Data: minimum direct gaps of crystals that contain oxygen

The table lists minimum direct gaps for 10 crystals that contain oxygen, calculated with rSCAN in VASP 6.6.1. The crystal structures were relaxed beforehand with r2SCAN. Unlike the other values, the mean atomic mass is not computed. It is derived from the formula.

| crystal | structure | minimum direct gap (eV) | mean atomic mass (u) |
|---|---|---|---|
| MgZnGe2O6 | Cm | 1.065 | 33.1 |
| BaSrZrTiO6 | Pmm2 | 3.194 | 46.0 |
| Sr2TiPbO6 | Fm-3m | 2.376 | 52.6 |
| TiWO5 | I4mm | 1.069 | 44.5 |
| In2O3 | R-3c | 1.802 | 55.5 |
| WMoO6 | Imma | 0.418 | 47.0 |
| SnO2 | P6_222 | 2.653 | 50.2 |
| LiNbO3 | R3c | 4.037 | 29.6 |
| WO3 | ReO3 type | 1.865 | 58.0 |
| BaBiO3 | C2/m | 1.249 | 78.9 |

The largest minimum direct gap belongs to LiNbO3, at 4.037 eV. The smallest belongs to WMoO6, at 0.418 eV. The data show no clear dependence of minimum direct gap on mean atomic mass. The 3 crystals that contain tungsten have a mean minimum direct gap of 1.117 eV, the others one of 2.339 eV.